# Calculated ionisation energy and electron affinity of films that contain sulfur

Listed here are the ionisation energy and electron affinity of 15 films that contain sulfur, each value calculated with PBE in CP2K 2026.2. I had relaxed the crystal structures with PBEsol before these calculations.

| crystal | crystal structure | film | ionisation energy (eV) | electron affinity (eV) |
|---|---|---|---|---|
| Hg2SeS(11-20) | P3m1 | 6.4 Å | 5.61 | 4.4 |
| Ge5Te3S2(010) | Cm | 8.0 Å | 4.72 | 3.9 |
| MgSnS2(001) | – | 10 Å, Sn at the surface | 4.29 | 3.6 |
| Cu2SnS3(010) | Cc | 17.1 Å | 4.93 | 4.9 |
| CdS(10-10) | wurtzite | 7.2 Å | 5.89 | 4.2 |
| KInS2(110) | I-42d | 5.1 Å | 5.13 | 2.4 |
| Pb5Se2S3(11-20) | R-3m | 4.2 Å | 4.81 | 3.2 |
| Cd4HgSe4S(11-20) | R3m | 4.3 Å | 5.59 | 3.7 |
| CrCdTeS(11-20) | P3m1 | 3.8 Å | 4.27 | 4.2 |
| Pb6TeSe2S3(100) | C2/m | 19.2 Å | 4.25 | 4.0 |
| LiAlS2(11-20) | P3m1 | 11.3 Å | 6.17 | 3.8 |
| ZnS(10-10) | wurtzite | 13.1 Å | 5.96 | 3.6 |
| AgBiS2(11-20) | R-3m | 4.0 Å | 4.72 | 3.4 |
| Zn2TeS(11-20) | R3m | 8.1 Å | 5.44 | 3.5 |
| ZnHgS2(11-20) | P3m1 | 7.9 Å | 5.92 | 4.3 |

The electron affinity and the ionisation energy do not appear to be related in any clear way here. The electron affinity ranges from 2.4 eV for KInS2(110) to 4.9 eV for Cu2SnS3(010).